Electron affinity and band gap calculated for films that contain arsenic

For 6 films that contain arsenic, the electron affinity and band gap are given in the following table. The values were obtained from calculations with PW91 in VASP. Before these calculations, the crystal structures had been relaxed with PBE.

| crystal | crystal structure | film | electron affinity (eV) | band gap (eV) |
|---|---|---|---|---|
| Al3SbAs2(010) | Imm2 | 18.8 Å | 4.3 | 0.6 |
| ZnAs(010) | Pbca | 11.0 Å | 4.0 | 0.8 |
| GaInSbAs(11-20) | R3m | 8.8 Å | 4.0 | 0.8 |
| Ga3AlAs4(010) | Cm | 10.2 Å | 4.2 | 0.8 |
| CaCd2As2(11-20) | P-3m1 | 4.5 Å | 3.7 | 1.1 |
| GaAlAs2(100) | Pmn2_1 | 8.1 Å | 3.9 | 1.5 |

The electron affinity ranges from 3.7 eV for CaCd2As2(11-20) to 4.3 eV for Al3SbAs2(010). When the crystals are compared in pairs, the one with the larger electron affinity usually has the smaller band gap.

Not all crystals follow the trend, as GaAlAs2(100) and CaCd2As2(11-20) show. The electron affinity is larger for GaAlAs2(100) (3.9 eV versus 3.7 eV), but the band gap of GaAlAs2(100), 1.5 eV, is larger than that of CaCd2As2(11-20), 1.1 eV. If only the 3 crystals that contain aluminium are considered, a mean electron affinity of 4.1 eV is obtained, compared with 3.9 eV for the remaining crystals.